**Table: density and volume per atom for crystals that contain silver**

For 10 crystals that contain silver I calculated the density and volume per atom with optB88-vdW, using CP2K, and the following table sets out the results. I have included the mean atomic mass, but it was not calculated in the same sense as the other columns. It comes from the formula alone.

| crystal | mean atomic mass (u) | density (g/cm³) | volume per atom (Å³) |
|---|---|---|---|
| LiAgF2 (P4/mmm) | 38 | 4.70 | 13.508 |
| AgPN2 (I-42d) | 42 | 6.13 | 11.304 |
| AlAg (P4/mmm) | 67 | 6.44 | 17.398 |
| AgAsN2 (I-42d) | 53 | 6.51 | 13.452 |
| Al5AgWMo (P4/mmm) | 65 | 6.89 | 15.736 |
| MgAg2 (C2/m) | 80 | 7.12 | 18.656 |
| CoAgO2 (R-3m) | 50 | 7.66 | 10.778 |
| Ag3Sb (Pmm2) | 111 | 8.88 | 20.811 |
| AgW (Cmmm) | 146 | 14.34 | 16.895 |
| AgPt3 (Cu3Au type) | 173 | 17.79 | 16.170 |

Where the mean atomic mass is higher, the volume per atom is mostly larger as well. I would point to AgPt3 and MgAg2 as a case that goes against this. Although AgPt3 has the higher mean atomic mass (173 u, compared with 80 u), its volume per atom (16.170 Å³) is smaller than that of MgAg2 (18.656 Å³). I find the largest volume per atom for Ag3Sb, at 20.811 Å³, and the smallest for CoAgO2, at 10.778 Å³.